### Table of change in volume per atom, distance to the site's neighbours and substitution energy for lead-doped crystals

Calculations with SevenNet-l3i5 in SevenNet supply the change in volume per atom, distance to the site's neighbours and substitution energy of the 13 lead-doped crystals shown below.

```
crystal    crystal structure                                                               defect  change in volume (%)  mean distance to neighbours (Å)  substitution energy (eV)
NaZnAs                P4/nmm                                           Pb-doped, cell of 24 atoms                   5.2                           2.8571                       1.2
NaMgBO3                 C2/c                                           Pb-doped, cell of 36 atoms                   4.8                           2.6449                       3.1
KLiTe                 P4/nmm  Pb-doped, +1.5% biaxial strain in the (001) plane, cell of 24 atoms                   4.6                           3.1515                       1.7
Al2GaAsP2               P3m1                                           Pb-doped, cell of 24 atoms                   3.3                           2.6716                       1.9
Ag4Br3Cl               Pm-3m                                           Pb-doped, cell of 32 atoms                   2.3                           3.0072                      -0.8
LaCuSeO               P4/nmm                                           Pb-doped, cell of 32 atoms                   2.2                           2.4664                       5.4
CrNiAs                 P-62m                                           Pb-doped, cell of 27 atoms                   1.9                           2.5725                       1.9
Ba2SnO4               I4/mmm                                           Pb-doped, cell of 35 atoms                   1.5                           2.1871                       2.6
TaAl3                 I4/mmm                                           Pb-doped, cell of 36 atoms                   1.5                           2.9127                       1.8
InAlN2                 I-42d                                           Pb-doped, cell of 32 atoms                   1.1                           2.2825                       2.0
In                     I-43m                                           Pb-doped, cell of 29 atoms                   0.7                           3.6831                       0.1
InP              zinc blende                                           Pb-doped, cell of 54 atoms                   0.7                           2.6871                       1.0
GaInTe2               I4/mcm                                           Pb-doped, cell of 32 atoms                  -0.5                           3.5595                       0.0
```

The values of distance to the site's neighbours lie between 2.1871 Å, found for Pb-doped Ba2SnO4, and 3.6831 Å, found for Pb-doped In. As a rule, the distance to the site's neighbours and the substitution energy move in opposite directions in this table, although individual crystals may depart from this.

Compare Pb-doped NaMgBO3 and Pb-doped InAlN2: the distance to the site's neighbours is larger for Pb-doped NaMgBO3 (2.6449 Å against 2.2825 Å), whereas the substitution energy of Pb-doped NaMgBO3 is higher (3.1 eV against 2.0 eV). This does not follow the tendency. The mean distance to the site's neighbours is 2.4328 Å for the 3 crystals that contain oxygen, as against 2.9385 Å for the rest of the table. Only neutral defects are treated, and the pure elements serve as the reservoirs with which atoms are exchanged.